Survey of density of states near the Fermi level, density and lattice parameter a across crystals with the Heusler structure that contain silver

Listed below are the density of states near the Fermi level, density and lattice parameter a of 14 crystals with the Heusler structure that contain silver, as obtained from calculations at the PBE level with SIESTA 5.4.2.

\begin{tabular}{lrrr}
\hline
crystal & DOS within 0.2 eV of the Fermi level (states/eV per atom) & density (g/cm³) & a (Å) \\
\hline
LiZn2Ag & 0.26 & 6.8 & 6.205 \\
Al2CuAg & 0.40 & 6.1 & 6.250 \\
LiAg2Sn & 0.24 & 7.5 & 6.705 \\
TaAgRu2 & 1.38 & 13.0 & 6.314 \\
CuAgPt2 & 0.98 & 15.1 & 6.274 \\
MgScAg2 & 0.73 & 6.1 & 6.763 \\
LiAlAg2 & 0.28 & 6.4 & 6.362 \\
MgZn2Ag & 0.25 & 6.6 & 6.415 \\
ScInAg2 & 0.41 & 7.9 & 6.806 \\
Zn2CdAg & 0.19 & 8.8 & 6.428 \\
Ag2PdSn & 0.35 & 9.8 & 6.678 \\
CuAg2Sn & 0.22 & 9.1 & 6.634 \\
Ni2AgSn & 0.61 & 9.7 & 6.182 \\
CaZn2Ag & 0.50 & 6.1 & 6.715 \\
\hline
\end{tabular}

Among the crystals in the table, TaAgRu2 has the highest density of states near the Fermi level, at 1.38 states/eV per atom, and Zn2CdAg has the lowest density of states near the Fermi level, at 0.19 states/eV per atom. Within this set, the density offers no reliable guide to the density of states near the Fermi level.

With PBE, volumes are usually somewhat larger than measured, which makes the densities slightly too low.